# Band gap, effective hole mass and density of crystals that contain arsenic

The table lists band gap, effective hole mass and density for 9 crystals that contain arsenic. All values were calculated with PBEsol in VASP.

```
crystal,band gap (eV),hole mass (mₑ),density (g/cm³)
Al4Ga3As5P2 (Cm),1.318,0.20,4.1
Al4In4SbAs3P4 (Cm),0.530,0.18,4.3
AlGa3As3P (Cm),0.904,0.15,4.6
Al2GaIn2As5 (Pm),0.377,0.09,4.9
AlIn5As3P3 (P3m1),0.300,0.08,4.9
ZnSiSbAs (I2_12_12_1),0.295,0.09,5.0
Al2GaIn3As6 (P-4m2),0.352,0.07,5.0
AlIn2As3 (Cc),0.341,0.07,5.1
Ga2InAs2P (I-4m2),0.358,0.07,5.1
```

Effective hole mass and density tend to move in opposite directions. Where the effective hole mass is larger, the density is mostly lower. ZnSiSbAs goes against this: its effective hole mass is larger than that of AlIn5As3P3 (0.09 mₑ against 0.08 mₑ), yet its density is higher (5.0 g/cm³ against 4.9 g/cm³). Crystals that contain phosphorus number 5. On average their effective hole mass is 0.14 mₑ. For the remaining crystals it is 0.08 mₑ.